For each of the 15 films with (11-20) faces below, the minimum direct gap, surface energy and ionisation energy were calculated with PBEsol, using VASP 6.6.1.

| crystal | crystal structure | film | minimum direct gap (eV) | surface energy (J/m²) | ionisation energy (eV) |
|---|---|---|---|---|---|
| AgBr(11-20) | wurtzite | 17.4 Å | 1.312 | 0.058 | 6.07 |
| Na2Li2TeSe(11-20) | R3m | 9.4 Å | 2.243 | 0.261 | 4.47 |
| Cs2SnF6(11-20) | P-3m1 | 9.4 Å | 5.194 | 0.273 | 8.05 |
| Zn3SeS2(11-20) | R3m | 3.9 Å | 2.937 | 0.362 | 6.13 |
| CdS(11-20) | wurtzite | 12.4 Å | 1.636 | 0.392 | 6.07 |
| In2SbP(11-20) | R3m | 4.4 Å | 1.602 | 0.396 | 5.09 |
| LiScS2(11-20) | P-6m2 | 17.4 Å | 1.221 | 0.427 | 5.03 |
| NaS(11-20) | P6_3/mmc | 11.1 Å | 1.247 | 0.431 | 4.10 |
| Al5Sb4As(11-20) | R3m | 4.3 Å | 1.585 | 0.532 | 5.25 |
| AlSb(11-20) | wurtzite | 13.0 Å | 1.150 | 0.573 | 4.93 |
| Al3Ga2SbAs4(11-20) | R3m | 8.1 Å | 1.212 | 0.678 | 5.07 |
| Al4SbP3(11-20) | R3m | 9.9 Å | 0.661 | 0.743 | 4.98 |
| LaCuO2(11-20) | R-3m | 7.6 Å | 2.154 | 0.755 | 3.67 |
| ZnCdO2(11-20) | P3m1 | 6.7 Å | 0.910 | 0.758 | 5.86 |
| YNbSN2(11-20) | P-6m2 | 5.5 Å | 1.088 | 1.029 | 5.40 |

On the whole, the minimum direct gap tends to be smaller where the surface energy is higher. Compare LaCuO2(11-20) and LiScS2(11-20): the surface energy is higher for LaCuO2(11-20) (0.755 J/m² as opposed to 0.427 J/m²), yet the minimum direct gap of LaCuO2(11-20) is larger, at 2.154 eV against 1.221 eV. In terms of minimum direct gap, Cs2SnF6(11-20) comes top with 5.194 eV and Al4SbP3(11-20) bottom with 0.661 eV.